# Crystals that contain palladium and their density of states near the Fermi level, net spin moment per atom and degree of spin polarisation near the Fermi level

We calculated the density of states near the Fermi level, net spin moment per atom and degree of spin polarisation near the Fermi level of 11 crystals that contain palladium with PBE. The runs were done in VASP 6.6.1. The table shows the results.

```
crystal                DOS within 0.2 eV of the Fermi level (states/eV per atom)  net moment per atom (μB)  degree of spin polarisation (%)
NdPdBi (half-Heusler)                                                      2.119                      1.07                               88
Ni2PdPt (P4/mmm)                                                           1.510                      0.55                               67
CoPdPtRu (Pmmm)                                                            1.461                      0.82                               15
Co5NiPd (Cm)                                                               1.129                      1.35                               74
Co3Pd (C2/m)                                                               1.054                      1.38                               74
MnFeNiPd (Ama2)                                                            1.018                      1.87                               65
MnFeCoPd (Amm2)                                                            0.845                      2.17                               61
Fe3PdN (Pm-3m)                                                             0.841                      1.64                               69
Mn3PdN (Pm-3m)                                                             0.722                      1.89                               30
MnAlNiPd (P4mm)                                                            0.537                      1.06                               28
Mn5Pd3Pt2 (P2/m)                                                           0.412                      2.22                               36
```

The net spin moment per atom ranges from 0.55 μB for Ni2PdPt to 2.22 μB for Mn5Pd3Pt2. Crystals with a larger net spin moment per atom mostly have a lower density of states near the Fermi level. MnFeNiPd is an exception. Its net spin moment per atom is larger than that of MnAlNiPd (1.87 μB against 1.06 μB). But its density of states near the Fermi level is higher: 1.018 states/eV per atom against 0.537 states/eV per atom. For NdPdBi, the net spin moment per atom is 1.07 μB and the density of states near the Fermi level is 2.119 states/eV per atom. For MnAlNiPd, they are 1.06 μB and 0.537 states/eV per atom. So the net spin moment per atom matches closely, but the density of states near the Fermi level clearly differs.